We calculated the electron affinity, minimum direct gap and ionisation energy for 7 sheets that contain tin, using SCAN in VASP, and collected the results in the table that follows. The geometries used here come from an earlier relaxation with rev-vdW-DF2.

| crystal | form | electron affinity (eV) | minimum direct gap (eV) | ionisation energy (eV) |
|---|---|---|---|---|
| Sn2AsBr | single layer | 4.6 | 1.06 | 5.3 |
| SnPbO2 | single layer | 2.0 | 3.01 | 4.9 |
| SnSe | single layer | 3.3 | 1.10 | 4.4 |
| SnSb2Te4 | 2 layers | 4.4 | 0.37 | 4.7 |
| SnPS3 | 2 layers | 4.1 | 2.04 | 5.9 |
| SnO | 2 layers | 3.1 | 2.73 | 5.5 |
| SnBiSbTe4 | 2 layers | 4.4 | 0.47 | 4.8 |

- Of all the crystals here, the minimum direct gap is largest for SnPbO2 (3.01 eV) and smallest for SnSb2Te4 (0.37 eV).
- On the whole, the larger the electron affinity, the smaller the minimum direct gap, as a rule rather than without fail.
- Compare Sn2AsBr with SnSb2Te4. The electron affinity is larger for Sn2AsBr (4.6 eV against 4.4 eV), but the minimum direct gap of Sn2AsBr is larger (1.06 eV against 0.37 eV).